Table of density of states near the Fermi level and work function for films with (010) faces

Listed below are 8 films with (010) faces. For each, the density of states near the Fermi level and work function were calculated with PBE, using SIESTA 5.4.2. Atomic positions and cells were relaxed beforehand with PBEsol.

| crystal | crystal structure | film | DOS within 0.2 eV of the Fermi level (states/eV per atom) | work function (eV) |
|---|---|---|---|---|
| TiSi(010) | Pnma | 3.6 Å | 0.8 | 4.045 |
| ZrTi3N4(010) | C2/m | 4.6 Å | 0.5 | 2.795 |
| PdSe2(010) | Pa-3 | 6.4 Å | 0.3 | 5.028 |
| NbPt2(010) | Immm | 7.9 Å | 0.7 | 4.365 |
| VPt2(010) | Immm | 9.4 Å | 1.2 | 4.427 |
| FeCoB(010) | Ima2 | 7.5 Å | 0.8 | 3.380 |
| HfWO4(010) | Cmmm | 10.4 Å | 0.7 | 3.271 |
| IrTe2(010) | C2/m | 8.0 Å | 0.5 | 4.754 |

These data show no clear dependence of the work function on the density of states near the Fermi level.